Crystals of four elements: formation energy and density

Using VASP with LAK, the formation energy and density were calculated for 15 crystals of four elements, and the results are collected in the table below. Whether all of these crystals can be made is not something these calculations can show. Some of them exist only on paper.

| crystal | structure | formation energy (eV/atom) | density (g/cm³) |
|---|---|---|---|
| Sr2CaPbO | P4/mmm | -1.615 | 5.40 |
| TiSnPb2O6 | P4mm | -2.216 | 8.29 |
| ZrHf2TiO8 | Pmmm | -3.734 | 7.03 |
| CsSrBrCl2 | P4mm | -2.591 | 3.18 |
| Li2Al3AgTe6 | P31m | -0.468 | 4.81 |
| Sr2MgSi2O7 | P-42_1m | -3.304 | 3.65 |
| LiAgB2S4 | I-4 | -0.666 | 3.44 |
| BaSrPb2O6 | Imm2 | -1.990 | 7.70 |
| Li8AlGa3Rh4 | P-43m | -0.491 | 5.34 |
| Ca2TiPbO6 | Fm-3m | -2.534 | 5.35 |
| AlInB2O6 | R-3 | -2.704 | 4.64 |
| HfTa2SiC4 | P3m1 | -0.124 | 9.28 |
| Ga2InB2P5 | I-4m2 | -0.206 | 3.98 |
| AlGaCdSe4 | I-4 | -0.868 | 4.58 |
| HfTi4NbN6 | P3m1 | -1.655 | 7.28 |

The highest formation energy is found for HfTa2SiC4 and the lowest for ZrHf2TiO8, with values of -0.124 eV/atom and -3.734 eV/atom. Knowing the formation energy of a crystal here does not say much about its density. For the crystals that contain oxygen, 7 in total, the mean formation energy is -2.585 eV/atom. For the rest it is -0.884 eV/atom.